Each row of the table is one of 6 crystals of space group R-3m. The columns give the mean nearest-neighbour distance, c-axis product of resistivity and mean free path, Fermi velocity and c-axis phonon-limited resistivity at 300 K from PBEsol calculations. The unnamed code was used for all of them.

\begin{tabular}{lrrrr}
\hline
crystal & mean nearest-neighbour distance (Å) & c-axis product of resistivity and mean free path (×10⁻¹⁶ Ω m²) & mean Fermi velocity (×10⁵ m/s) & c-axis phonon-limited resistivity at 300 K (μΩ cm) \\
\hline
ZrAlC2 & 2.2291 & 8.77 & 4.443 & 22.4 \\
HfTiN2 & 2.1686 & 7.84 & 6.660 & 17.9 \\
Ti2C & 2.0954 & 20.14 & 2.959 & 39.0 \\
Zr2AlN & 2.4307 & 16.01 & 4.553 & 28.3 \\
Sc2C & 2.2627 & 85.40 & 1.885 & 179.7 \\
TaVC2 & 2.1290 & 11.19 & 4.979 & 33.4 \\
\hline
\end{tabular}

In this table, knowing the c-axis product of resistivity and mean free path of a crystal tells us little about its mean nearest-neighbour distance. The mean nearest-neighbour distance is largest for Zr2AlN (2.4307 Å). It is smallest for Ti2C (2.0954 Å).